I calculated the band gap, electron affinity and ionisation energy of 8 films that contain phosphorus with LDA, using CP2K, and put the results in the table below. For the structures I used r2SCAN relaxations done in advance, with a different method from the one used here.

| crystal | crystal structure | film | band gap (eV) | electron affinity (eV) | ionisation energy (eV) |
|---|---|---|---|---|---|
| In3As2P(100) | Imm2 | 4.3 Å | 1.610 | 3.719 | 5.329 |
| In5As4P(100) | I-4m2 | 4.3 Å | 1.428 | 3.812 | 5.240 |
| AlGa2In2P5(11-20) | R3m | 4.0 Å | 1.879 | 3.934 | 5.814 |
| Ga2InP3(110) | Cmc2_1 | 7.7 Å | 1.738 | 3.940 | 5.678 |
| Al2InBP4(11-20) | P3m1 | 9.4 Å | 0.907 | 4.246 | 5.154 |
| AlGa3PN3(010) | Cm | 5.0 Å | 1.294 | 4.316 | 5.611 |
| In3SbAsP(010) | Cm | 6.5 Å | 0.417 | 4.641 | 5.057 |
| Ga5Sb2As2P(11-20) | R3m | 6.2 Å | 0.229 | 4.837 | 5.066 |

In general, the band gap goes down as the electron affinity goes up. Where the electron affinity is larger, the band gap tends to be smaller. It doesn't hold for every pair. For AlGa2In2P5(11-20) I get an electron affinity of 3.934 eV and a band gap of 1.879 eV, for In3As2P(100) an electron affinity of 3.719 eV and a band gap of 1.610 eV, so AlGa2In2P5(11-20) has the larger electron affinity but its band gap is larger. Ga5Sb2As2P(11-20) has the largest electron affinity in the table at 4.837 eV, and In3As2P(100) has the smallest electron affinity at 3.719 eV.